Work function and density of states near the Fermi level of films that contain silicon

In this table, 7 films that contain silicon appear with their work function and density of states near the Fermi level. None of the numbers were measured. All were calculated with RPBE in GPAW 26.7.0. The geometries come from an earlier relaxation with PBEsol.

| crystal | crystal structure | film | work function (eV) | DOS within 0.2 eV of the Fermi level (states/eV per atom) |
|---|---|---|---|---|
| NiSi2(110) | fluorite | 11.5 Å | 4.500 | 0.254 |
| ZrSi(110) | – | 10 Å, Si at the surface | 4.221 | 0.382 |
| PdIrSi2(100) | Pmn2_1 | 8.7 Å | 4.649 | 0.415 |
| CoSi2(111) | fluorite | 18.4 Å | 5.006 | 0.476 |
| ZrCuSi2(100) | P4/nmm | 7.4 Å | 4.209 | 0.543 |
| Co3Pt2Si4(110) | – | 11 Å, Pt at the surface | 5.050 | 0.614 |
| HfCo2Si2(100) | I4/mmm | 3.7 Å | 4.473 | 0.810 |

Of all entries, Co3Pt2Si4(110) has the largest work function (5.050 eV) and ZrCuSi2(100) the smallest (4.209 eV). Knowing the density of states near the Fermi level of a crystal here says little about its work function. A mean work function of 4.843 eV is found for the 3 crystals that contain cobalt, and one of 4.395 eV for all others.